### Data brief: minimum direct gap and effective electron mass of crystals that contain molybdenum

The minimum direct gap and effective electron mass of 8 crystals that contain molybdenum were computed at the LDA level with SIESTA 5.4.2. The table below gives the results. Structure relaxation had been done earlier with rev-vdW-DF2. No calculation was needed for the mean atomic mass, which followed from the formula.

| crystal | structure | minimum direct gap (eV) | electron mass (mₑ) | mean atomic mass (u) |
|---|---|---|---|---|
| MoS3 | Pnma | 0.862 | 1.016 | 48.03 |
| Mo2SeS3 | P3m1 | 1.332 | 0.595 | 61.18 |
| MoSe2 | P6_3/mmc | 1.425 | 0.585 | 84.63 |
| WMoTe2SeS | P3m1 | 0.890 | 0.509 | 107.67 |
| W2Mo2Te3Se5 | P3m1 | 0.751 | 0.746 | 111.44 |
| WMo3Te5Se3 | P3m1 | 0.441 | 0.473 | 112.22 |
| MoTe2 | P6_3/mmc | 1.013 | 0.496 | 117.05 |
| WMoTe3Se | Pm | 0.874 | 0.535 | 123.59 |

MoS3 had the largest effective electron mass, at 1.016 mₑ, and WMo3Te5Se3 the smallest, at 0.473 mₑ. In general, the effective electron mass was smaller where the mean atomic mass was higher.

W2Mo2Te3Se5 (mean atomic mass 111.44 u, effective electron mass 0.746 mₑ) and MoSe2 (mean atomic mass 84.63 u, effective electron mass 0.585 mₑ) did not fit: the crystal with the higher mean atomic mass had the larger effective electron mass. WMoTe3Se and WMo3Te5Se3 did not follow the tendency either. Although WMoTe3Se had the higher mean atomic mass, 123.59 u to 112.22 u, its effective electron mass of 0.535 mₑ was larger than the 0.473 mₑ found for WMo3Te5Se3. The mean effective electron mass was 0.552 mₑ for the 5 crystals that contain tellurium and 0.732 mₑ for all other entries. W2Mo2Te3Se5 and WMo3Te5Se3 had nearly the same mean atomic mass (111.44 u and 112.22 u) but clearly different effective electron masses (0.746 mₑ and 0.473 mₑ).